The volumes per atom given here for 16 crystals of space group P3m1 came from PET-OMat-S+D3(BJ) calculations run in UPET. The column of mean atomic mass was derived from the chemical formula alone and was not calculated.

| crystal | mean atomic mass (u) | volume per atom (Å³) |
|---|---|---|
| BiSbS2 | 98.7 | 26.0 |
| Ge5Sn3 | 89.9 | 27.6 |
| W4Se5S3 | 102.2 | 19.0 |
| AlGa2InTe4 | 99.0 | 31.2 |
| Al5GaAs6 | 54.5 | 22.8 |
| Mo4Te4Se3S | 96.9 | 21.6 |
| AlGa2In3N6 | 49.6 | 13.4 |
| MgZn2CdSe2S2 | 61.2 | 23.2 |
| MgZn2SeS2 | 49.7 | 21.5 |
| HfTiS4 | 59.1 | 20.2 |
| Zn2CdHgS4 | 71.5 | 22.4 |
| Cd3Te2Se | 111.9 | 32.6 |
| AlBN2 | 16.5 | 8.2 |
| Ga8Te2Se3S3 | 71.6 | 24.6 |
| Sn3Se5S | 87.0 | 25.1 |
| Zn4P2IBr | 66.3 | 24.3 |

In most pairs of crystals, the one with the larger volume per atom also had the higher mean atomic mass. An example that did not follow was Zn4P2IBr against W4Se5S3. The volume per atom was 24.3 Å³ for Zn4P2IBr and 19.0 Å³ for W4Se5S3, yet the mean atomic mass of Zn4P2IBr (66.3 u) was lower than that of W4Se5S3 (102.2 u). At the two ends of the range of volume per atom stood Cd3Te2Se with 32.6 Å³ and AlBN2 with 8.2 Å³. Averaged over the 4 crystals that contain tellurium, the volume per atom was 27.5 Å³. For the remaining crystals the mean was 21.1 Å³. Whether every crystal in this data set can be made was not shown by these calculations. Some are known only on paper.